Listed below are 9 crystals of the Cu3Au type. Their longitudinal speed of sound and lattice parameter a were calculated in MACE with MACE-MPA-0.

```
crystal,longitudinal speed of sound (km/s),a (Å)
FeNi3,6.37,3.547
Co3Cu,5.83,3.549
Ni3Tc,5.53,3.630
Fe3As,4.60,3.649
AlCu3,5.19,3.681
Al3Ni,6.20,3.806
Al3Pt,4.73,3.893
InPt3,3.92,4.056
MgGa3,3.43,4.213
```

Lattice parameter a is largest for MgGa3 (4.213 Å) and smallest for FeNi3 (3.547 Å). Longitudinal speed of sound tends to fall as lattice parameter a rises in this table. An exception is Al3Ni: its lattice parameter a is larger than that of Ni3Tc (3.806 Å against 3.630 Å), yet its longitudinal speed of sound is higher (6.20 km/s against 5.53 km/s).